**The surface energy and mean nearest-neighbour distance of films that contain iron**

Listed are 12 films that contain iron with their surface energy and mean nearest-neighbour distance, each calculated with MACE-MPA-0 in MACE 0.3.16.

<table>
<tr><th>crystal</th><th>crystal structure</th><th>film</th><th>surface energy (J/m²)</th><th>mean nearest-neighbour distance (Å)</th></tr>
<tr><td>MnFeTe2(11-20)</td><td>P-3m1</td><td>8.3 Å</td><td>0.4</td><td>2.65</td></tr>
<tr><td>FeCo2Pt3(110)</td><td>P4/mmm</td><td>5.6 Å</td><td>2.1</td><td>2.61</td></tr>
<tr><td>FePt(110)</td><td>P4/mmm</td><td>3.8 Å</td><td>2.0</td><td>2.58</td></tr>
<tr><td>MnGaFeBi(100)</td><td>Pmn2_1</td><td>8.2 Å</td><td>0.8</td><td>2.57</td></tr>
<tr><td>Fe3Sn(110)</td><td>Fm-3m</td><td>4.2 Å</td><td>1.2</td><td>2.55</td></tr>
<tr><td>FeNi3(111)</td><td>Cu3Au type</td><td>10.2 Å</td><td>2.3</td><td>2.46</td></tr>
<tr><td>Fe3Co2Ni(010)</td><td>Cmmm</td><td>17.5 Å</td><td>2.4</td><td>2.45</td></tr>
<tr><td>Fe2Ni5(100)</td><td>C2/m</td><td>15.0 Å</td><td>2.4</td><td>2.45</td></tr>
<tr><td>Fe2CoRh(001)</td><td>Cmcm</td><td>4.1 Å</td><td>2.0</td><td>2.43</td></tr>
<tr><td>Fe2Ni(0001)</td><td>P-3m1</td><td>4.9 Å</td><td>2.3</td><td>2.38</td></tr>
<tr><td>Fe4Ni3(110)</td><td>C2/m</td><td>3.9 Å</td><td>2.1</td><td>2.33</td></tr>
<tr><td>Cs2TlFeF6(110)</td><td>Fm-3m</td><td>6.6 Å</td><td>0.2</td><td>2.22</td></tr>
</table>

The values of surface energy and mean nearest-neighbour distance in the table appear unrelated. The mean nearest-neighbour distance ranges from 2.22 Å for Cs2TlFeF6(110) to 2.65 Å for MnFeTe2(11-20).